The following table contains calculated band gap, layer spacing, mean nearest-neighbour distance and energy above the bulk for 7 sheets that contain tungsten. The calculations were done with r2SCAN+D3(BJ)-ATM in the unnamed plane-wave code.

| crystal | form | band gap (eV) | layer spacing (Å) | mean nearest-neighbour distance (Å) | energy above the bulk (J/m²) |
|---|---|---|---|---|---|
| VWS4 | 3 layers | 0.00 | 6.09 | 2.359 | 0.38 |
| TaWS4 | 2 layers | 0.00 | 6.13 | 2.421 | 0.36 |
| WS2 | 4 layers | 1.26 | 6.27 | 2.406 | 0.33 |
| WSeS | 3 layers | 1.01 | 6.47 | 2.448 | 0.37 |
| W2SeS3 | 2 layers | 1.56 | 6.50 | 2.424 | 0.34 |
| WMoSe4 | 2 layers | 1.40 | 6.60 | 2.526 | 0.33 |
| WTeS | 4 layers | 0.00 | 6.73 | 2.522 | 0.54 |

Looking at the band gaps and energies above the bulk together, a larger band gap is mostly accompanied by a lower energy above the bulk. For W2SeS3 and WS2, the trend is reversed: W2SeS3 has the larger band gap of the two (1.56 eV and 1.26 eV), but the energy above the bulk of W2SeS3 (0.34 J/m²) is higher than that of WS2 (0.33 J/m²). Of the crystals in the table, 3 contain selenium. Their mean band gap is 1.32 eV, while that of the others is 0.32 eV.